The table below lists the density of states near the Fermi level and lattice parameter a of 17 crystals of the NiAs type. All values were calculated with rev-vdW-DF2 in CP2K.

\begin{tabular}{lrr}
\hline
crystal & DOS within 0.2 eV of the Fermi level (states/eV per atom) & a (Å) \\
\hline
ZnSe & 0.182 & 3.812 \\
HfC & 0.221 & 3.236 \\
ZrN & 0.269 & 3.201 \\
GaSe & 0.301 & 3.833 \\
AlAg & 0.302 & 2.965 \\
NbN & 0.314 & 2.938 \\
HfN & 0.331 & 3.130 \\
AuSn & 0.341 & 4.448 \\
PtSn & 0.398 & 4.223 \\
PtBi & 0.486 & 4.466 \\
InSn & 0.515 & 4.672 \\
PtPb & 0.519 & 4.423 \\
HfP & 0.521 & 3.633 \\
PdPb & 0.538 & 4.384 \\
AlRu & 0.700 & 2.862 \\
AlRh & 0.707 & 2.891 \\
IrPb & 0.893 & 4.292 \\
\hline
\end{tabular}

At the two ends of the range in density of states near the Fermi level are IrPb, with 0.893 states/eV per atom, and ZnSe, with 0.182 states/eV per atom. We find no clear connection between the density of states near the Fermi level and the lattice parameter a for these crystals. The density of states near the Fermi level hardly distinguishes InSn (0.515 states/eV per atom) from HfP (0.521 states/eV per atom), but the lattice parameter a does: 4.672 Å against 3.633 Å.